### Data set: distance to the site's neighbours and change in volume per atom of titanium-doped crystals that contain phosphorus

What follows is a table of distance to the site's neighbours and change in volume per atom for 8 titanium-doped crystals that contain phosphorus, computed with VASP at the r2SCAN level.

| crystal | crystal structure | defect | mean distance to neighbours (Å) | change in volume (%) |
|---|---|---|---|---|
| Nb2AsP | Pc | Ti-doped, cell of 32 atoms | 2.570 | -0.16 |
| Al5As2P3 | R3m | Ti-doped, cell of 30 atoms | 2.471 | 0.73 |
| InP | zinc blende | Ti-doped, cell of 32 atoms | 2.450 | -0.75 |
| TaNbP2 | Imm2 | Ti-doped, cell of 36 atoms | 2.520 | -0.22 |
| Al3As2P | Imm2 | Ti-doped, cell of 30 atoms | 2.493 | 0.83 |
| TaWMoP3 | P3m1 | Ti-doped, cell of 24 atoms | 2.508 | -0.35 |
| NbP | I4_1md | Ti-doped, cell of 36 atoms | 2.525 | -0.15 |
| NbP2 | C2/m | Ti-doped, cell of 36 atoms | 2.585 | -0.45 |

Among the crystals listed, the largest distance to the site's neighbours belongs to Ti-doped NbP2 (2.585 Å) and the smallest distance to the site's neighbours to Ti-doped InP (2.450 Å). The changes in volume per atom do not follow the distances to the site's neighbours in any clear way across this set. The mean distance to the site's neighbours is 2.550 Å among the 4 crystals that contain niobium and 2.481 Å among the rest.